### Films with (110) faces: minimum direct gap, electron affinity and ionisation energy

The table lists the minimum direct gap, electron affinity and ionisation energy of 10 films with (110) faces. All values were calculated with r2SCAN in the unnamed plane-wave code. The atomic positions and cell shapes were taken from a prior PBE relaxation.

```
crystal,crystal structure,film,minimum direct gap (eV),electron affinity (eV),ionisation energy (eV)
Sn4PbTe4Se(110),I4mm,9.6 Å,0.648,3.81,4.456
Pb6Te2SeS3(110),P2/m,11.5 Å,0.739,4.09,4.827
InCuSe2(110),I-42d,8.3 Å,0.785,4.37,5.154
GeSn(110),zinc blende,"8.8 Å, H-capped",0.831,3.85,4.686
Si2GeC(110),Pmc2_1,15.1 Å,0.840,4.30,5.095
InAs(110),zinc blende,6.5 Å,1.102,4.36,5.142
GeO2(110),rutile,15.9 Å,1.765,6.45,8.176
Ba2ZnMoO6(110),Fm-3m,11.6 Å,2.208,3.48,5.689
Na5La3Lu2O10(110),–,"8 Å, Lu at the surface",2.523,1.94,4.457
V2Cd2O7(110),C2/m,11.1 Å,3.077,4.54,7.545
```

The electron affinity of GeO2(110) is the largest in this set, at 6.45 eV. At the other end, Na5La3Lu2O10(110) has an electron affinity of 1.94 eV. There is a tendency for electron affinity and ionisation energy to move in the same direction. Crystals with a larger electron affinity mostly show a higher ionisation energy.

Compare Pb6Te2SeS3(110) with Ba2ZnMoO6(110). The electron affinity is 4.09 eV for Pb6Te2SeS3(110) and 3.48 eV for Ba2ZnMoO6(110). The ionisation energy, however, is 4.827 eV for Pb6Te2SeS3(110) and 5.689 eV for Ba2ZnMoO6(110), so that of Pb6Te2SeS3(110) is lower. The mean electron affinity is 4.87 eV for the 3 crystals that contain germanium. It is 3.80 eV for all other crystals listed.